### Calculated density of states near the Fermi level, volume per atom and formation energy for crystals of space group P-3m1 that contain sulfur

We calculated the density of states near the Fermi level, volume per atom and formation energy of 9 crystals of space group P-3m1 that contain sulfur with PBEsol in VASP 6.6.1, and the table collects the results.

| crystal | DOS within 0.2 eV of the Fermi level (states/eV per atom) | volume per atom (Å³) | formation energy (eV/atom) |
|---|---|---|---|
| NiPtS2 | 0.61 | 14.46 | −0.184 |
| LiCu4S4 | 0.25 | 15.39 | −0.432 |
| MgHfCu2S4 | 0.44 | 20.04 | −0.769 |
| Nb4BCS2 | 0.41 | 13.57 | −0.958 |
| TiCuS2 | 0.60 | 14.64 | −0.991 |
| Sc3Sb2S | 0.35 | 21.82 | −1.275 |
| Y3Sb2S | 0.29 | 25.73 | −1.474 |
| La3Sb2S | 0.37 | 30.36 | −1.552 |
| Ba2TiNbS6 | 0.11 | 22.38 | −1.652 |

Of all entries, NiPtS2 has the highest formation energy (−0.184 eV/atom) and Ba2TiNbS6 has the lowest (−1.652 eV/atom). The volume per atom and the formation energy tend to move in opposite directions: a larger volume per atom usually means a lower formation energy. For LiCu4S4 and Nb4BCS2, the volume per atom is 15.39 Å³ and 13.57 Å³, and the formation energy is −0.432 eV/atom and −0.958 eV/atom. Here the crystal with the larger volume per atom has the higher formation energy, against the tendency. Another exception is MgHfCu2S4 compared with TiCuS2. Although MgHfCu2S4 has the larger volume per atom, 20.04 Å³ against 14.64 Å³ for TiCuS2, it has a higher formation energy: −0.769 eV/atom against −0.991 eV/atom. The 3 crystals that contain antimony have a mean formation energy of −1.434 eV/atom, the others one of −0.831 eV/atom.